# Maximum gap near the Fermi level and defect formation energy of point defects in crystals that contain lead: calculated values

The maximum gap near the Fermi level and defect formation energy of 15 point defects in crystals that contain lead are given below. These values come from calculations with PBE in VASP 6.6.1.

```
crystal	crystal structure	defect	max. gap near the Fermi level (eV)	defect formation energy (eV)
PbS	rock salt	O interstitial, cell of 33 atoms	0.38	-0.298
ZrTiPb2O6	P4mm	Li interstitial, cell of 31 atoms	2.32	0.044
Pb4Te2SeS	C2/m	S-on-Se antisite, cell of 32 atoms	0.65	0.100
PbSnS2	R-3m	Sn vacancy, cell of 27 atoms	0.29	1.283
Pb7SeS6	C2/m	S interstitial, cell of 29 atoms	0.39	1.383
Pb3Se2S	Immm	Se-on-Pb antisite (site 2 of 2), cell of 30 atoms	0.29	2.122
BaAl4PbTe8	P422	Te vacancy, cell of 27 atoms	1.27	2.273
Zn3Cd2PbSe6	Cm	Cd vacancy (site 1 of 2), cell of 35 atoms	1.06	2.719
NbAlPb2O6	P4/mmm	Al interstitial, cell of 31 atoms	0.88	2.949
SiPbC2	P-4m2	Pb-on-Si antisite, cell of 32 atoms	0.94	3.152
PbO	–	O vacancy, sheet, cell of 35 atoms	1.32	3.555
Ti2SnPb3O9	Cmm2	Pb vacancy (site 1 of 2), cell of 29 atoms	1.64	3.993
BaSn2PbF8	–	F vacancy (site 4 of 4), sheet, cell of 23 atoms	2.66	4.993
HfTiPb2O6	I4mm	O vacancy (next to 1 Ti), cell of 29 atoms	1.39	5.029
Ca3PbF8	P4/mmm	Ca vacancy (site 2 of 2), cell of 23 atoms	2.98	11.049
```

There is a general trend between the defect formation energy and the maximum gap near the Fermi level. It is not strict, but a higher defect formation energy mostly means a larger maximum gap near the Fermi level. An example against the trend is the Al interstitial in NbAlPb2O6 compared with the Li interstitial in ZrTiPb2O6. With 2.949 eV against 0.044 eV, the Al interstitial in NbAlPb2O6 has the higher defect formation energy. Its maximum gap near the Fermi level, however, is smaller: 0.88 eV against 2.32 eV. For the Ca vacancy in Ca3PbF8 the defect formation energy is 11.049 eV, the highest value in the table. For the O interstitial in PbS it is −0.298 eV, the lowest value.